# Crystals of space group Amm2: Fermi velocity, formation energy and density

The table below lists the Fermi velocity, formation energy and density of 6 crystals of space group Amm2, as calculated with PBE in SIESTA.

```
crystal  mean Fermi velocity (×10⁵ m/s)  formation energy (eV/atom)  density (g/cm³)
CoAgB2                            2.705                      0.3020            7.576
YVCoAg                            1.945                      0.2392            6.599
CoAuB2                            2.714                      0.3193           11.136
YNiC2                             3.455                     -0.3885            5.823
ScNbSi2                           3.345                     -0.4091            4.776
TiTaGe2                           5.861                     -0.2642            9.211
```

Of the crystals in the table, CoAuB2 has the highest density, at 11.136 g/cm³, and ScNbSi2 the lowest, at 4.776 g/cm³. In most cases, the crystals whose density is higher are also those whose formation energy is higher. Consider, as a counterexample, TiTaGe2 and CoAgB2. The density is 9.211 g/cm³ for TiTaGe2 and 7.576 g/cm³ for CoAgB2, whereas the formation energy is -0.2642 eV/atom and 0.3020 eV/atom, so the formation energy of TiTaGe2 is lower despite its higher density.